### Crystals that contain magnesium and their computed minimum direct gaps

I calculated the minimum direct gaps of 19 crystals that contain magnesium with HSE06@PBE, using GPAW 26.7.0, and put the results in the table below. For the structures I used PBE relaxations done in advance, with a different method from the one used here. The mean atomic mass in the table is taken from the formula and is not a calculation result.

| crystal | structure | minimum direct gap (eV) | mean atomic mass (u) |
|---|---|---|---|
| MgSiO3 | Pnma | 7.5 | 20.08 |
| Mg3CdS4 | P3m1 | 3.2 | 39.20 |
| MgZnF4 | Cmmm | 7.4 | 27.61 |
| MgGeO3 | I4/mcm | 3.7 | 28.99 |
| MgGeP2 | I-42d | 2.1 | 39.72 |
| La2MgP2Te | P-6m2 | 2.3 | 81.95 |
| MgSn2O3 | P3m1 | 1.6 | 51.62 |
| MgNb2O6 | Cmmm | 4.2 | 34.01 |
| BaMg2Sb2 | P-3m1 | 2.1 | 85.89 |
| Mg5CdO6 | C2/m | 4.6 | 27.49 |
| MgZnCl4 | I4_1/amd | 2.8 | 38.58 |
| Ba3MgNb2O9 | P-3m1 | 4.8 | 51.07 |
| MgCdS2 | R3m | 2.8 | 50.21 |
| MgAlInO4 | Imma | 4.1 | 32.87 |
| MgCO3 | R-3c | 7.6 | 16.86 |
| MgZn4O5 | Cm | 2.8 | 36.58 |
| MgZnBr4 | Cmmm | 3.3 | 68.22 |
| Mg6ZnCdO8 | P4/mmm | 4.5 | 28.23 |
| MgZn5S6 | Cm | 3.3 | 45.30 |

In general, the minimum direct gap goes down as the mean atomic mass goes up. Where the mean atomic mass is higher, the minimum direct gap tends to be smaller. One case that doesn't fit is Ba3MgNb2O9 compared with MgZn4O5. The mean atomic mass of Ba3MgNb2O9 is 51.07 u and that of MgZn4O5 is 36.58 u, but the minimum direct gap of Ba3MgNb2O9 (4.8 eV) is larger than the 2.8 eV of MgZn4O5.

Likewise, MgZnBr4 has a higher mean atomic mass than MgGeP2 (68.22 u compared with 39.72 u), and still its minimum direct gap is larger, at 3.3 eV compared with 2.1 eV. MgSn2O3 and Ba3MgNb2O9 are a good example that a similar mean atomic mass doesn't mean a similar minimum direct gap. The mean atomic mass values are 51.62 u and 51.07 u, the minimum direct gap values 1.6 eV and 4.8 eV. The minimum direct gap ranges from 1.6 eV for MgSn2O3 up to 7.6 eV for MgCO3.